Maximum atomic spin moments across crystals of space group C2/m, as calculated

The maximum atomic spin moments shown for these 16 crystals of space group C2/m are calculated values, obtained with PBE in Quantum ESPRESSO. All geometries had first been relaxed with PBEsol, a different method from the one used here. Unlike the other columns, the mean atomic mass comes straight from the formula rather than from the calculations.

| crystal | max. spin moment of an atom (μB) | mean atomic mass (u) |
|---|---|---|
| Co3Se4 | 0.0 | 70.4 |
| Hf2TiVO8 | 0.8 | 48.6 |
| NaVO2 | 1.3 | 26.5 |
| MnFe2 | 1.5 | 55.5 |
| VPt2Te2Se4 | 1.5 | 112.5 |
| Co2PtIr | 1.9 | 126.3 |
| Co2PdPt | 1.9 | 104.8 |
| ScFeBi2O6 | 2.3 | 61.5 |
| Mn3Co3S2O4 | 2.5 | 39.1 |
| FeRuBi2O6 | 3.0 | 67.1 |
| Fe2SO | 3.0 | 39.9 |
| FeNiO2 | 3.2 | 36.6 |
| MgFeO2 | 3.3 | 28.0 |
| CsCrCl3 | 3.3 | 58.3 |
| CsCrBr3 | 3.5 | 84.9 |
| NaFeO2 | 3.5 | 27.7 |

Set against each other, the mean atomic masses and maximum atomic spin moments of these crystals scatter without a clear pattern. A mean maximum atomic spin moment of 1.2 μB for the 3 crystals that contain vanadium stands against 2.5 μB for all the others.